Calculations with HSE06+D3(BJ) in VASP 6.6.1 provide the band gap, ionisation energy and electron affinity of 12 sheets that contain selenium, which are set out in the table below. The crystal structures used in these calculations had previously been relaxed with PBE+D3(BJ).

```
crystal	form	band gap (eV)	ionisation energy (eV)	electron affinity (eV)
Al2SeS	single layer	2.9	6.61	3.7
SnSeS	2 layers	1.5	6.57	5.1
GaSe	single layer	3.0	6.34	3.4
GeSn2Se6	2 layers	0.9	6.28	5.4
GeAsSe	3 layers	2.4	6.09	3.7
GaInSe2	2 layers	1.8	6.07	4.3
InSe	2 layers	1.8	6.06	4.3
Bi2Se2S	turned 180°, Se over Bi	1.0	5.95	4.9
Sb4Se3S3	2 layers	1.5	5.48	4.0
Sb2Se3	2 layers	1.2	5.33	4.1
As2Se3	3 layers	0.7	5.31	4.6
Sb2Te2Se	2 layers	0.6	4.91	4.3
```

The band gap and the electron affinity tend to run in opposite directions here: a larger band gap usually goes together with a smaller electron affinity. The comparison between SnSeS and Sb2Te2Se does not fit this picture. The band gap of SnSeS is 1.5 eV, larger than the 0.6 eV of Sb2Te2Se, but the electron affinity of SnSeS is larger, at 5.1 eV compared with 4.3 eV. Of all the crystals listed, GeSn2Se6 shows the largest electron affinity (5.4 eV), while the smallest electron affinity belongs to GaSe (3.4 eV).